We calculated the volume per atom and density of 10 crystals of space group P-6m2. The method was vdW-DF-C09. The calculations ran in SIESTA. Unlike the other values, the mean atomic mass is fixed by the formula.

\begin{tabular}{lrrr}
\hline
crystal & volume per atom (Å³) & mean atomic mass (u) & density (g/cm³) \\
\hline
IrWO4 & 11.51 & 73.34 & 10.58 \\
TiWTe2Se2 & 22.84 & 107.47 & 7.81 \\
CdSnTeSe & 35.59 & 109.42 & 5.11 \\
HfGaAu & 17.63 & 148.39 & 13.98 \\
YZrHf2 & 23.52 & 134.28 & 9.48 \\
ZrHfN2 & 11.72 & 74.43 & 10.55 \\
Fe2GeP & 12.57 & 53.82 & 7.11 \\
Ti2ReWS8 & 17.75 & 60.19 & 5.63 \\
Ta5MoN6 & 10.58 & 90.40 & 14.18 \\
GaInTe2 & 32.73 & 109.94 & 5.58 \\
\hline
\end{tabular}

Compare the density with the volume per atom. Where the density is higher, the volume per atom tends to be smaller. An exception is HfGaAu. Its density of 13.98 g/cm³ is higher than the 10.55 g/cm³ of ZrHfN2. Its volume per atom of 17.63 Å³ is larger than the 11.72 Å³ of ZrHfN2.

Why is HfGaAu denser than ZrHfN2, although its volume per atom is larger? Density equals mean atomic mass divided by volume per atom. The mean atomic mass of HfGaAu is 148.39 u, against 74.43 u for ZrHfN2. That difference accounts for the higher density. Ti2ReWS8 (5.63 g/cm³) and GaInTe2 (5.58 g/cm³) are close in density. In volume per atom they are far apart, at 17.75 Å³ and 32.73 Å³.

Whether all of these crystals can be made is not answered by such calculations. Some of them have only been studied on paper.